Here we present band gap and mean nearest-neighbour distance for 13 films that contain gallium, all calculated with PBEsol in VASP.

```json
[
  {"crystal": "Li2GaPTe(110)", "crystal structure": "P4/mmm", "film": "7.6 Å", "band gap (eV)": 0.000, "mean nearest-neighbour distance (Å)": 2.52},
  {"crystal": "AlGaNi2(110)", "crystal structure": "–", "film": "8 Å, Ga at the surface", "band gap (eV)": 0.000, "mean nearest-neighbour distance (Å)": 2.44},
  {"crystal": "ScTaAlGa(110)", "crystal structure": "Pmm2", "film": "7.1 Å", "band gap (eV)": 0.000, "mean nearest-neighbour distance (Å)": 2.72},
  {"crystal": "LaMg2ScGa2(110)", "crystal structure": "–", "film": "9 Å, La at the surface", "band gap (eV)": 0.000, "mean nearest-neighbour distance (Å)": 2.74},
  {"crystal": "Ga3As2P(010)", "crystal structure": "Imm2", "film": "5.9 Å", "band gap (eV)": 0.251, "mean nearest-neighbour distance (Å)": 2.39},
  {"crystal": "Ga3In2SbAs4(100)", "crystal structure": "I-4m2", "film": "8.4 Å", "band gap (eV)": 0.533, "mean nearest-neighbour distance (Å)": 2.52},
  {"crystal": "AlGaInSb3(100)", "crystal structure": "Imm2", "film": "8.9 Å", "band gap (eV)": 0.598, "mean nearest-neighbour distance (Å)": 2.68},
  {"crystal": "Al2GaAs3(010)", "crystal structure": "Imm2", "film": "18.1 Å", "band gap (eV)": 0.853, "mean nearest-neighbour distance (Å)": 2.45},
  {"crystal": "GaAlAs2(100)", "crystal structure": "Pmn2_1", "film": "8.0 Å", "band gap (eV)": 0.976, "mean nearest-neighbour distance (Å)": 2.44},
  {"crystal": "GaP(110)", "crystal structure": "zinc blende", "film": "15.4 Å", "band gap (eV)": 0.991, "mean nearest-neighbour distance (Å)": 2.34},
  {"crystal": "Ga2AsN(010)", "crystal structure": "Cm", "film": "16.0 Å", "band gap (eV)": 1.017, "mean nearest-neighbour distance (Å)": 2.06},
  {"crystal": "GaAlP2(11-20)", "crystal structure": "–", "film": "8 Å, P at the surface", "band gap (eV)": 1.210, "mean nearest-neighbour distance (Å)": 2.33},
  {"crystal": "Ga3In2P5(11-20)", "crystal structure": "R3m", "film": "7.9 Å", "band gap (eV)": 1.210, "mean nearest-neighbour distance (Å)": 2.39}
]
```

The mean nearest-neighbour distance hardly separates AlGaNi2(110) (2.44 Å) from Al2GaAs3(010) (2.45 Å), whereas the band gap does (0.000 eV versus 0.853 eV). The mean nearest-neighbour distance and the band gap broadly move in opposite directions: where the mean nearest-neighbour distance is larger, the band gap is mostly smaller. Compare AlGaInSb3(100) and AlGaNi2(110): the mean nearest-neighbour distance is larger for AlGaInSb3(100) (2.68 Å against 2.44 Å), while the band gap of AlGaInSb3(100) is larger (0.598 eV against 0.000 eV). We see the same departure for Al2GaAs3(010) compared with Ga3As2P(010). The mean nearest-neighbour distance is larger for Al2GaAs3(010) (2.45 Å against 2.39 Å), yet the band gap is larger for Al2GaAs3(010) (0.853 eV against 0.251 eV).